# Table of shear modulus and mean nearest-neighbour distance for crystals of three elements

In the following table you will find 14 crystals of three elements together with their shear modulus and mean nearest-neighbour distance. All of these numbers were calculated with MACE-MPA-0 in MACE.

```
crystal            shear modulus (GPa)  mean nearest-neighbour distance (Å)
Na6BiAs (P4/mmm)                   9.6                               3.1776
Ge5Sn2Pb3 (I-4m2)                 13.7                               2.7037
Ba2TiTe4 (I4/mmm)                 15.5                               2.9701
InAlSb2 (P3m1)                    20.2                               2.7283
Pb4Se3S (Pmmm)                    22.2                               3.0709
Mg12Co5Ni (C222)                  24.8                               2.6393
Al3In2As5 (Imm2)                  27.6                               2.5028
ScZrAl (P3m1)                     52.0                               2.8728
Fe9PtSn2 (Cmmm)                   56.2                               2.6435
Au3Pd3Ir4 (Pmmn)                  64.4                               2.7118
Mn2Fe3Co3 (Pmma)                  72.8                               2.4415
HfGeO4 (R-3m)                     79.7                               2.0902
TiAl4W (F-43m)                    84.1                               2.6652
CoMoSi (Pnma)                    116.1                               2.3386
```

A higher shear modulus usually goes with a smaller mean nearest-neighbour distance here. Compare Au3Pd3Ir4 with Mg12Co5Ni. Although Au3Pd3Ir4 has the higher shear modulus, 64.4 GPa against 24.8 GPa, its mean nearest-neighbour distance of 2.7118 Å is larger than that of Mg12Co5Ni, 2.6393 Å. Another case I want to point out involves Pb4Se3S and Ge5Sn2Pb3. I obtain a shear modulus of 22.2 GPa for Pb4Se3S and 13.7 GPa for Ge5Sn2Pb3, so Pb4Se3S has the higher shear modulus. The mean nearest-neighbour distance of Pb4Se3S, however, is larger, with 3.0709 Å for Pb4Se3S against 2.7037 Å for Ge5Sn2Pb3. Of the crystals in the table, 3 contain cobalt. Their mean shear modulus is 71.2 GPa, while the others average 40.5 GPa.